**Calculated elastic constant C11, elastic constant C44, bulk modulus and volume per atom for crystals that contain molybdenum**

We look at 8 crystals that contain molybdenum in this table. The elastic constant C11, elastic constant C44, bulk modulus and volume per atom were calculated with PBEsol, using VASP.

```
crystal,C11 (GPa),C44 (GPa),bulk modulus (GPa),volume per atom (Å³)
Rb4MoS4 (P-43m),31.8,6.8,16.90,32.054
CsMoF3 (cubic perovskite),150.3,16.3,89.51,15.677
HfMoN2 (P-3m1),505.4,247.4,314.69,10.665
Al3Mo2 (I4/mmm),182.8,101.1,152.99,15.128
TiMo2 (cubic Laves),280.5,77.6,207.93,16.479
NbMoC2 (P4/mmm),585.1,162.5,338.12,10.574
TiTaMoP3 (P3m1),267.6,189.1,193.15,14.808
MoB3 (R-3m),617.8,257.7,282.70,9.050
```

NbMoC2 has the highest bulk modulus in the table, at 338.12 GPa. Rb4MoS4 has the lowest bulk modulus, at 16.90 GPa. Crystals with a higher bulk modulus tend to have a higher elastic constant C11 as well. HfMoN2 and MoB3 break the pattern. HfMoN2 has the higher bulk modulus, at 314.69 GPa against 282.70 GPa. Its elastic constant C11, 505.4 GPa, is lower than the 617.8 GPa of MoB3.